Density, band gap and volume per atom in a set of crystals that contain nitrogen

This table collects rVV10 results for the density, band gap and volume per atom of 10 crystals that contain nitrogen. I performed the calculations with VASP 6.6.1.

| crystal | structure | density (g/cm³) | band gap (eV) | volume per atom (Å³) |
|---|---|---|---|---|
| TaNbN2 | Imm2 | 11.2 | 0.44 | 11.2 |
| HfAlRu3N3 | P-6m2 | 9.3 | 0.00 | 12.3 |
| ZnGaN2 | P-4m2 | 5.6 | 0.00 | 12.2 |
| TiAl3N4 | P-43m | 3.4 | 0.00 | 11.3 |
| GaB2N3 | R32 | 3.3 | 0.36 | 11.1 |
| Cu2C2SN2O | Pm | 3.0 | 1.85 | 16.0 |
| TeH5C5N3 | P-1 | 2.3 | 1.00 | 11.9 |
| BN | R3m | 2.3 | 4.08 | 9.0 |
| H4SeCN2 | P-42_1m | 1.9 | 3.08 | 13.5 |
| H10C14SNO | P2_1/c | 1.5 | 1.12 | 9.7 |

In terms of volume per atom, Cu2C2SN2O (16.0 Å³) and BN (9.0 Å³) mark the two ends of the set. I find no clear relation between the volume per atom and the density in this set. Throughout, density is taken as the mean atomic mass (in u) divided by the volume per atom (in Å³), times 1.6605, which gives g/cm³. I find a similar volume per atom for TaNbN2 and GaB2N3, 11.2 Å³ against 11.1 Å³, while the density separates them clearly, 11.2 g/cm³ against 3.3 g/cm³.